Crystals of space group P6_3/mmc compared by longitudinal speed of sound, Young's modulus, mean nearest-neighbour distance and elastic constant C33

Calculations with PBEsol in the unnamed code provide the longitudinal speed of sound, Young's modulus, mean nearest-neighbour distance and elastic constant C33 of the 11 crystals of space group P6_3/mmc shown in the table below.

| crystal | longitudinal speed of sound (km/s) | Young's modulus (GPa) | mean nearest-neighbour distance (Å) | C33 (GPa) |
|---|---|---|---|---|
| Au | 3.305 | 75.9 | 2.869 | 222.8 |
| BaAgAs | 3.804 | 81.2 | 2.905 | 66.7 |
| Zr2TiN | 6.142 | 180.1 | 2.451 | 252.9 |
| PaPt3 | 4.068 | 181.4 | 2.824 | 314.0 |
| ZrNi2Sn | 5.428 | 186.8 | 2.597 | 245.7 |
| TiRe2 | 5.052 | 199.5 | 2.662 | 415.4 |
| HfTiSi | 5.485 | 213.9 | 2.658 | 245.3 |
| Nb2Al3Ni | 7.188 | 277.4 | 2.550 | 313.2 |
| Ta2Al3C4 | 7.259 | 378.2 | 2.048 | 351.7 |
| YTaN2 | 6.902 | 431.0 | 2.252 | 521.3 |
| MgWN2 | 7.344 | 496.3 | 2.124 | 539.7 |

A larger mean nearest-neighbour distance is, for the most part, accompanied by a lower longitudinal speed of sound. BaAgAs departs from this tendency. Its mean nearest-neighbour distance is larger than that of Au (2.905 Å against 2.869 Å), yet its longitudinal speed of sound is higher (3.804 km/s against 3.305 km/s). At the extremes of the table are BaAgAs, whose mean nearest-neighbour distance of 2.905 Å is the largest mean nearest-neighbour distance listed, and Ta2Al3C4, whose mean nearest-neighbour distance of 2.048 Å is the smallest mean nearest-neighbour distance.